Calculated formation energy, density and bulk modulus across crystals that contain indium

The table below lists the formation energy, density and bulk modulus of 8 crystals that contain indium, all calculated with PBEsol in the unnamed code.

| crystal | structure | formation energy (eV/atom) | density (g/cm³) | bulk modulus (GPa) |
|---|---|---|---|---|
| InTe | Pnnm | −0.2595 | 6.7 | 31.42 |
| YSc2InN4 | I-4m2 | −1.3891 | 5.9 | 188.28 |
| ScInO3 | Cm | −2.5449 | 5.5 | 143.62 |
| In4As3P | Pm | −0.1842 | 5.4 | 57.98 |
| InCuSeS | C2 | −0.4004 | 5.4 | 65.27 |
| AlGaInAsP2 | Cm | −0.3434 | 4.3 | 73.48 |
| Al5InAs6 | C222 | −0.3931 | 4.1 | 69.33 |
| Al3Ga2InP6 | Pm | −0.4477 | 3.4 | 82.24 |

Crystals with a higher bulk modulus mostly have a lower formation energy. With a bulk modulus of 73.48 GPa, AlGaInAsP2 outranks InCuSeS at 65.27 GPa. Its formation energy, however, comes out higher: −0.3434 eV/atom for AlGaInAsP2 against −0.4004 eV/atom for InCuSeS.